Density, mean nearest-neighbour distance and formation energy in crystals of space group P6/mmm that contain platinum

The table lists the calculated density, mean nearest-neighbour distance and formation energy of 7 crystals of space group P6/mmm that contain platinum, obtained with r2SCAN in GPAW 26.7.0. The mean atomic mass follows directly from the composition and is not a result of the calculations.

```
crystal   mean atomic mass (u)  density (g/cm³)  mean nearest-neighbour distance (Å)  formation energy (eV/atom)
LaPt5                   185.72            16.44                                2.778                       -0.82
CaPt5                   169.25            15.41                                2.753                       -0.57
LuPt5                   191.73            17.79                                2.725                       -0.66
Ca2PtGe3                 82.19             4.81                                2.654                       -0.02
NaAlPt3                 127.04            12.27                                2.610                       -0.64
ZrPt6Si6                110.02            11.69                                2.499                       -0.40
NaPt3C                  124.05            14.02                                2.238                        0.00
```

The largest mean nearest-neighbour distance, 2.778 Å, belongs to LaPt5, the smallest, 2.238 Å, to NaPt3C. A higher formation energy tends to go with a smaller mean nearest-neighbour distance. The tendency does not hold for CaPt5 and LuPt5: the formation energy of CaPt5 is higher (-0.57 eV/atom against -0.66 eV/atom), while its mean nearest-neighbour distance is larger (2.753 Å against 2.725 Å).